# Crystals of two elements: calculated elastic constant C12, Debye temperature and volume per atom

The table below lists the elastic constant C12, Debye temperature and volume per atom of 13 crystals of two elements, all calculated with PET-OMat-S in UPET 0.3.1.

```
crystal              C12 (GPa)  elastic Debye temperature (K)  volume per atom (Å³)
MgPb3 (P-6m2)            43.22                           79.5                  29.9
YIn3 (Cu3Au type)        41.23                          181.1                  25.3
Al2Se3 (R-3c)            52.96                          343.5                  21.1
ZnS (P6_3mc)             53.05                          357.9                  20.2
NbW (CsCl type)         172.73                          266.7                  17.1
ScPd3 (Cu3Au type)      122.79                          310.1                  16.1
Ir2P (antifluorite)     131.80                          305.5                  14.6
Ni3Au (R-3m)            157.94                          316.5                  12.9
Co3Pd2 (P-3m1)          150.05                          354.3                  12.8
HfCo3 (R-3m)            122.32                          305.5                  12.8
TiO (Pm-3m)              96.12                          759.4                  11.3
Fe3Si (Fm-3m)           154.51                          539.5                  10.9
TaB2 (R-3m)              85.53                          638.7                   9.8
```

Of the crystals in the table, MgPb3 had the largest volume per atom, at 29.9 Å³, and TaB2 the smallest volume per atom, at 9.8 Å³. The volume per atom and the Debye temperature mostly ran in opposite directions: crystals with a larger volume per atom generally showed a lower Debye temperature. Against this tendency, ZnS had a larger volume per atom than HfCo3 (20.2 Å³ against 12.8 Å³) but a Debye temperature that was higher (357.9 K against 305.5 K).